**Crystals of space group Imm2 that contain phosphorus compared by band gap and mean nearest-neighbour distance**

For a first look at crystals of space group Imm2 that contain phosphorus, the table shows the band gap and mean nearest-neighbour distance of 12 of them, as calculated with PBEsol in Quantum ESPRESSO 7.5.

```
crystal      band gap (eV)  mean nearest-neighbour distance (Å)
In3SbP2              0.000                               2.5856
Ga2InSb2P            0.000                               2.5587
GaIn4Bi2P3           0.000                               2.6198
GaIn4Sb2P3           0.000                               2.5924
GaIn4As2P3           0.175                               2.5267
In3AsP2              0.200                               2.5571
In2BAsP2             0.223                               2.1884
Ga3P2N               0.280                               2.0967
Al5P4N               0.426                               2.1836
Ga3SbP2              0.653                               2.3955
Al2Ga3As2P3          1.344                               2.3852
AlGa2P3              1.475                               2.3578
```

On average, the band gap is 1.082 eV for the 3 crystals that contain aluminium and 0.170 eV for the remaining ones. The band gap and the mean nearest-neighbour distance tend to move in opposite directions: where the band gap is larger, the mean nearest-neighbour distance is mostly smaller. Ga3SbP2 and In2BAsP2 go against this. With 0.653 eV, Ga3SbP2 has the larger band gap (for In2BAsP2 it is 0.223 eV), but the mean nearest-neighbour distance of Ga3SbP2, 2.3955 Å, is larger than that of In2BAsP2, 2.1884 Å. Al2Ga3As2P3 and Ga3P2N are another exception: Al2Ga3As2P3 has the larger band gap (1.344 eV against 0.280 eV), yet its mean nearest-neighbour distance is larger than that of Ga3P2N (2.3852 Å against 2.0967 Å).

Keep in mind that band gaps calculated with PBEsol are usually smaller than measured ones.